Overview of crystals that contain tantalum with calculated basal-plane phonon-limited resistivity at 300 K and elastic constant C11

We calculate the basal-plane phonon-limited resistivity at 300 K and elastic constant C11 of 7 crystals that contain tantalum with PBEsol, using the unnamed plane-wave code, and collect the values in the table below.

\begin{tabular}{lrr}
\hline
crystal & basal-plane phonon-limited resistivity at 300 K (μΩ cm) & C11 (GPa) \\
\hline
Ta2Re3 (R-3m) & 13.8 & 523.7 \\
TaCo6W (P-6m2) & 17.9 & 502.4 \\
HfTaNb2C4 (P4/mmm) & 18.8 & 692.7 \\
Ta2VMoC2 (P3m1) & 21.4 & 484.1 \\
Ta2C (P-31m) & 33.4 & 477.9 \\
HfTaC2 (P-3m1) & 35.6 & 505.1 \\
Zr2HfTaN4 (P-6m2) & 72.7 & 549.0 \\
\hline
\end{tabular}

Across these crystals, knowing the elastic constant C11 tells little about the basal-plane phonon-limited resistivity at 300 K. HfTaNb2C4 has the highest elastic constant C11 in the table, at 692.7 GPa, and Ta2C the lowest, at 477.9 GPa. Among the 3 crystals that contain hafnium, the mean elastic constant C11 is 582.3 GPa, against 497.0 GPa for all other entries.